**Crystals that contain germanium and their formation energy, mean nearest-neighbour distance and band gap**

Table entries give the formation energy, mean nearest-neighbour distance and band gap for 11 crystals that contain germanium. These values come from rVV10 calculations carried out in the unnamed code.

| crystal | structure | formation energy (eV/atom) | mean nearest-neighbour distance (Å) | band gap (eV) |
|---|---|---|---|---|
| SiGeSn2O8 | Immm | -1.9139 | 1.8851 | 0.93 |
| Si5GeC4 | R3m | -0.0110 | 1.9560 | 0.00 |
| GeSnO4 | P-3m1 | -1.4834 | 2.0546 | 1.38 |
| Ge2Sb2O5 | P-3m1 | -0.9333 | 2.3242 | 0.00 |
| GeSnS4 | P-3m1 | -0.3705 | 2.5468 | 0.41 |
| PtGeSe2 | P4mm | -0.0316 | 2.5751 | 0.00 |
| Ge2TeS | P2_1/m | -0.2267 | 2.5850 | 0.25 |
| GeAs2Te2S2 | R3m | -0.1333 | 2.7296 | 0.33 |
| Sc3GeSbSe7 | P3m1 | -1.1044 | 2.7388 | 0.84 |
| GeS | NiAs type | -0.3036 | 2.7827 | 0.00 |
| GeBi2Te2Se2 | R3m | -0.2633 | 2.9812 | 0.24 |

Among the 3 entries that contain tin, the mean band gap is 0.91 eV. Among the other entries, it is 0.21 eV. Crystals with a higher formation energy tend to have a smaller band gap. GeAs2Te2S2 and Ge2Sb2O5 run against this tendency. GeAs2Te2S2 has the higher formation energy (-0.1333 eV/atom against -0.9333 eV/atom), yet its band gap is larger (0.33 eV against 0.00 eV).